# Point defects in crystals that contain strontium compared by outward shift of the neighbours and defect formation energy

The table lists outward shift of the neighbours and defect formation energy for 13 point defects in crystals that contain strontium, all computed with r2SCAN in the unnamed code.

```
crystal,crystal structure,defect,mean outward shift of neighbours (Å),defect formation energy (eV)
Sr3As2O8,R-3m,"O vacancy (2-fold site), cell of 51 atoms",-0.26,2.991
Sr3NbAl2O9,P-3m1,"Sr vacancy (site 2 of 2), cell of 44 atoms",0.06,9.650
SrCu4As2,R-3m,"Sr vacancy, cell of 27 atoms",-0.02,2.935
Sr6AlGaN6,P-6,"N vacancy (next to 1 Ga), cell of 27 atoms",-0.08,1.667
SrCl2,fluorite,"Cl vacancy, cell of 23 atoms",-0.01,0.572
BaSr2Ti3O9,P-3m1,"O vacancy (site 2 of 2), cell of 29 atoms",0.17,5.780
Ba2Sr7,P-3m1,"Sr vacancy (next to 3 Ba and 5 Sr), cell of 35 atoms",-0.17,0.944
SrSc2O4,Cmcm,"O vacancy (next to 4 Sc), cell of 41 atoms",0.06,7.023
Sr2As,I4/mmm,"Sr vacancy (8-fold site), cell of 29 atoms",-0.14,-1.950
Sr3Zn4Sb4,Immm,"Sb vacancy (6-fold site), cell of 32 atoms",-0.78,-1.156
Sr2AlMoO6,Fm-3m,"Al vacancy, cell of 39 atoms",0.13,5.688
SrCu2O3,Cmmm,"O vacancy (6-fold site), cell of 35 atoms",-0.01,3.449
SrZrTeO6,P312,"O vacancy, cell of 26 atoms",0.08,3.344
```

At 0.17 Å, the outward shift of the neighbours of the O vacancy in BaSr2Ti3O9 is the largest here. The outward shift of the neighbours of the Sb vacancy in Sr3Zn4Sb4, -0.78 Å, is the smallest. Crystals with a larger outward shift of the neighbours mostly have a higher defect formation energy too. One exception is the Cl vacancy in SrCl2. Its outward shift of the neighbours is larger than that of the O vacancy in Sr3As2O8 (-0.01 Å vs -0.26 Å), but its defect formation energy is lower (0.572 eV vs 2.991 eV). A further case is the Al vacancy in Sr2AlMoO6, whose outward shift of the neighbours of 0.13 Å is larger than the 0.06 Å of the Sr vacancy in Sr3NbAl2O9, even though its defect formation energy of 5.688 eV is lower than the 9.650 eV of the Sr vacancy in Sr3NbAl2O9. Split the table: the 7 crystals that contain oxygen average 0.03 Å in outward shift of the neighbours, the others -0.20 Å. Energies refer to neutral defects, and the pure elements serve as the reservoir for exchanged atoms.